This table lists ionisation energy, surface energy, electron affinity and band gap for 8 films with (11-20) faces. All values were calculated with LDA in VASP.

| crystal | crystal structure | film | ionisation energy (eV) | surface energy (J/m²) | electron affinity (eV) | band gap (eV) |
|---|---|---|---|---|---|---|
| AlInO3(11-20) | R3c | 7.7 Å | 6.86 | 1.59 | 5.02 | 1.84 |
| ZnCdSe2(11-20) | R3m | 8.1 Å | 5.87 | 0.42 | 4.33 | 1.54 |
| ScInCdO4(11-20) | R3m | 5.1 Å | 5.67 | 1.30 | 4.24 | 1.43 |
| Al2In3AsP4(11-20) | R3m | 8.1 Å | 5.55 | 0.78 | 4.30 | 1.25 |
| CaBe2As2(11-20) | P-3m1 | 5.7 Å | 4.38 | 0.93 | 3.70 | 0.68 |
| GaAlAs2(11-20) | R3m | 10.0 Å | 5.32 | 0.86 | 4.64 | 0.68 |
| GaAl3As4(11-20) | R3m | 10.0 Å | 5.41 | 0.88 | 4.73 | 0.68 |
| InN(11-20) | wurtzite | 5.3 Å | 5.48 | 1.67 | 5.14 | 0.34 |

The band gap ranges from 0.34 eV for InN(11-20) to 1.84 eV for AlInO3(11-20). Crystals with a larger band gap mostly have a higher ionisation energy as well. Compare CaBe2As2(11-20) with InN(11-20). The band gap of CaBe2As2(11-20), 0.68 eV, is larger than the 0.34 eV of InN(11-20). The ionisation energy of CaBe2As2(11-20), 4.38 eV, is lower than the 5.48 eV of InN(11-20). This goes against the tendency. The 4 crystals that contain arsenic have a mean band gap of 0.82 eV. The others have a mean of 1.29 eV.